**Calculated degree of spin polarisation near the Fermi level, density of states near the Fermi level and maximum atomic spin moment for crystals of two elements**

The following table holds calculated values of the degree of spin polarisation near the Fermi level, density of states near the Fermi level and maximum atomic spin moment for 7 crystals of two elements. The calculations were done with LDA in GPAW 26.7.0. Before these calculations, the structures were relaxed with r2SCAN. No calculation was needed for the mean atomic mass, since it follows from the formula.

| crystal | structure | mean atomic mass (u) | degree of spin polarisation (%) | DOS within 0.2 eV of the Fermi level (states/eV per atom) | max. spin moment of an atom (μB) |
|---|---|---|---|---|---|
| VO2 | P4_2/mnm | 27.65 | 62.94 | 0.610 | 0.93 |
| Mn2C | I4/mcm | 40.63 | 3.00 | 1.266 | 0.25 |
| Mn3Ge | Cu3Au type | 59.36 | 13.84 | 1.644 | 2.09 |
| LaCo5 | P6/mmm | 72.26 | 77.06 | 1.766 | 1.52 |
| Mn2Sb | P4/nmm | 77.21 | 25.93 | 1.161 | 3.39 |
| CoRu | NiAs type | 80.00 | 12.44 | 1.481 | 1.08 |
| Co7Ni | Pmm2 | 58.90 | 59.27 | 0.857 | 1.62 |

No clear tendency is found when the degree of spin polarisation near the Fermi level is compared with the maximum atomic spin moment in this set. Of all crystals listed, LaCo5 has the highest degree of spin polarisation near the Fermi level, at 77.06 %, and Mn2C the lowest, at 3.00 %.